This entry collects substitution energy, density of states near the Fermi level, change in volume per atom and distance to the site's neighbours for 10 carbon-doped crystals that contain nitrogen. The values come from r2SCAN calculations carried out in the unnamed code.

```
crystal   crystal structure                                                               defect  substitution energy (eV)  DOS within 0.4 eV of the Fermi level (states/eV per atom)  change in volume (%)  mean distance to neighbours (Å)
AlGa2PN2               P3m1                                            C-doped, cell of 36 atoms                      0.91                                                      0.057                −0.584                            1.981
NbN                 WC type  C-doped, −0.5% biaxial strain in the (0001) plane, cell of 54 atoms                      1.81                                                      0.142                −0.048                            2.226
InBSbN                  R3m                                            C-doped, cell of 28 atoms                      1.10                                                      0.110                 0.110                            1.568
TaNbN2                P-6m2                                            C-doped, cell of 48 atoms                      1.15                                                      0.197                 0.145                            2.199
Co3CuN                Pm-3m                                            C-doped, cell of 40 atoms                      0.67                                                      0.515                 0.179                            1.861
WMoN2              P6_3/mmc                                            C-doped, cell of 32 atoms                      0.11                                                      0.363                 0.197                            2.165
MoN                  P6_3mc                                            C-doped, cell of 32 atoms                      1.08                                                      0.384                 0.257                            2.167
In2AsN                  R3m    C-doped, −2% biaxial strain in the (0001) plane, cell of 28 atoms                      1.36                                                      0.149                 0.615                            2.246
Sc3GeN2            P6_3/mmc                                            C-doped, cell of 36 atoms                      2.56                                                      0.212                 1.052                            2.259
BaN2                   C2/c                                            C-doped, cell of 24 atoms                      0.02                                                      0.490                 1.504                            1.191
```

The change in volume per atom and the density of states near the Fermi level tend to go up and down together across the table. C-doped Co3CuN does not follow this pattern: its density of states near the Fermi level is higher than that of C-doped Sc3GeN2 (0.515 states/eV per atom against 0.212 states/eV per atom), yet its change in volume per atom is smaller (0.179 % against 1.052 %). Comparing C-doped WMoN2 with C-doped In2AsN gives a further exception. Although the density of states near the Fermi level is higher for C-doped WMoN2 (0.363 states/eV per atom) than for C-doped In2AsN (0.149 states/eV per atom), the change in volume per atom of C-doped WMoN2 (0.197 %) is smaller than that of C-doped In2AsN (0.615 %). The highest density of states near the Fermi level here belongs to C-doped Co3CuN (0.515 states/eV per atom), and the lowest to C-doped AlGa2PN2 (0.057 states/eV per atom).